**Point defects in crystals that contain magnesium: maximum gap near the Fermi level and maximum atomic spin moment**

Calculations with PBE0 in VASP 6.6.1 gave the maximum gap near the Fermi level and maximum atomic spin moment shown here. The set covers 11 point defects in crystals that contain magnesium. The input structures had been relaxed with PBEsol first.

\begin{tabular}{lrrrr}
\hline
crystal & crystal structure & defect & max. gap near the Fermi level (eV) & max. spin moment of an atom (μB) \\
\hline
Cs2Mg2I3Br3 & P-6m2 & Cs vacancy (site 1 of 2), cell of 29 atoms & 4.520 & 0.074 \\
K2MgH4 & I4/mmm & 12.5\% O, +3.6\% biaxial strain in the (001) plane & 3.847 & 0.133 \\
Mg2ZnO3 & P-3m1 & Zn vacancy, +3\% biaxial strain in the (0001) plane, cell of 23 atoms & 4.031 & 0.218 \\
CaMg4O5 & R-3m & Ca vacancy, cell of 39 atoms & 5.389 & 0.281 \\
MgS & P6\_3mc & P-doped, cell of 48 atoms & 2.967 & 0.321 \\
Mg3CdTe3Se & Pmm2 & Mg vacancy (next to 4 Te), cell of 31 atoms & 1.758 & 0.321 \\
Mg2ZnCdS4 & Pm & Sb-doped, cell of 32 atoms & 1.282 & 0.331 \\
Mg5SeS4 & I-4m2 & 12.5\% P & 2.899 & 0.336 \\
Mg2SiSnN4 & I-4 & Mg vacancy (site 1 of 2), cell of 31 atoms & 1.394 & 0.352 \\
MgZn2CdO4 & P3m1 & Mg vacancy, cell of 31 atoms & 1.194 & 0.405 \\
Mg5CdO6 & C2/m & Mg vacancy (site 1 of 3), cell of 23 atoms & 3.198 & 0.448 \\
\hline
\end{tabular}

A larger maximum gap near the Fermi level usually goes with a smaller maximum atomic spin moment in this table. Compare the Mg vacancy in Mg5CdO6 and Sb-doped Mg2ZnCdS4. The Mg vacancy in Mg5CdO6 has the larger maximum gap near the Fermi level, 3.198 eV against 1.282 eV. Its maximum atomic spin moment, 0.448 μB, is still larger than the 0.331 μB of Sb-doped Mg2ZnCdS4. Of all entries, the Mg vacancy in Mg5CdO6 shows the largest maximum atomic spin moment, 0.448 μB. At the other end is the Cs vacancy in Cs2Mg2I3Br3, with 0.074 μB. Group 1: the 4 crystals that contain cadmium, mean maximum atomic spin moment 0.376 μB. Group 2: all others, mean maximum atomic spin moment 0.245 μB.